For 8 crystals that contain tantalum, the table gives the volume per atom, density and formation energy. These values come from calculations with r2SCAN, carried out in the unnamed code.

| crystal | structure | volume per atom (Å³) | density (g/cm³) | formation energy (eV/atom) |
|---|---|---|---|---|
| TiTaSi2 | P4/mmm | 14.874 | 8.0 | -0.2956 |
| TiTaSi | P-62m | 15.639 | 9.1 | -0.6611 |
| ZrHfTa4Nb6N12 | Cm | 10.812 | 11.0 | -1.3742 |
| TaNbMo4 | Cmmm | 16.337 | 11.1 | -0.1505 |
| ZrTa3C4 | Pmmm | 11.522 | 12.3 | -0.8368 |
| Ta3NbC2N2 | I4/mmm | 10.889 | 13.1 | -0.8773 |
| HfTaC2 | P4/mmm | 11.714 | 13.6 | -0.9589 |
| TaW2C | R-3m | 14.038 | 16.6 | 0.0035 |

As a rule, though not a strict one, the crystals with a larger volume per atom are also those with a higher formation energy. One exception is TiTaSi compared with TaW2C. Although the volume per atom of TiTaSi is larger, at 15.639 Å³ against 14.038 Å³, its formation energy of -0.6611 eV/atom is lower than the 0.0035 eV/atom of TaW2C. Of all the crystals listed, TaW2C has the highest formation energy (0.0035 eV/atom) and ZrHfTa4Nb6N12 the lowest (-1.3742 eV/atom).